The table lists the surface energy and mean nearest-neighbour distance of 10 films with (010) faces, as calculated with PET-OMAD-S in UPET.

```json
[
  {"crystal": "LaCO(010)", "crystal structure": "C2/m", "film": "4.0 Å", "surface energy (J/m²)": 0.58, "mean nearest-neighbour distance (Å)": 1.921},
  {"crystal": "GaInAs2(010)", "crystal structure": "Cm", "film": "6.2 Å", "surface energy (J/m²)": 0.58, "mean nearest-neighbour distance (Å)": 2.496},
  {"crystal": "Li3AuS2(010)", "crystal structure": "Ibam", "film": "16.9 Å", "surface energy (J/m²)": 0.59, "mean nearest-neighbour distance (Å)": 2.373},
  {"crystal": "Al2GaIn3As3P3(010)", "crystal structure": "Cm", "film": "12.3 Å", "surface energy (J/m²)": 0.73, "mean nearest-neighbour distance (Å)": 2.418},
  {"crystal": "CaMgSi(010)", "crystal structure": "Pnma", "film": "4.4 Å", "surface energy (J/m²)": 0.91, "mean nearest-neighbour distance (Å)": 2.710},
  {"crystal": "Sr2ZnWO6(010)", "crystal structure": "P2_1/c", "film": "5.7 Å", "surface energy (J/m²)": 0.93, "mean nearest-neighbour distance (Å)": 1.936},
  {"crystal": "Si4Ge3SnC2(010)", "crystal structure": "Cm", "film": "3.6 Å", "surface energy (J/m²)": 1.00, "mean nearest-neighbour distance (Å)": 1.994},
  {"crystal": "HfGeO4(010)", "crystal structure": "Cmmm", "film": "10.0 Å", "surface energy (J/m²)": 1.40, "mean nearest-neighbour distance (Å)": 1.934},
  {"crystal": "PdPtSi2(010)", "crystal structure": "Pmc2_1", "film": "12.1 Å", "surface energy (J/m²)": 2.12, "mean nearest-neighbour distance (Å)": 2.397},
  {"crystal": "Ta2NbCN2(010)", "crystal structure": "Amm2", "film": "18.2 Å", "surface energy (J/m²)": 3.24, "mean nearest-neighbour distance (Å)": 2.074}
]
```

The largest mean nearest-neighbour distance in the table is found for CaMgSi(010) (2.710 Å), the smallest for LaCO(010) (1.921 Å). In this set, the surface energy and the mean nearest-neighbour distance appear to be unrelated. The surface energy of LaCO(010), 0.58 J/m², is close to that of Li3AuS2(010), 0.59 J/m². The mean nearest-neighbour distance, however, is 1.921 Å for LaCO(010) and 2.373 Å for Li3AuS2(010).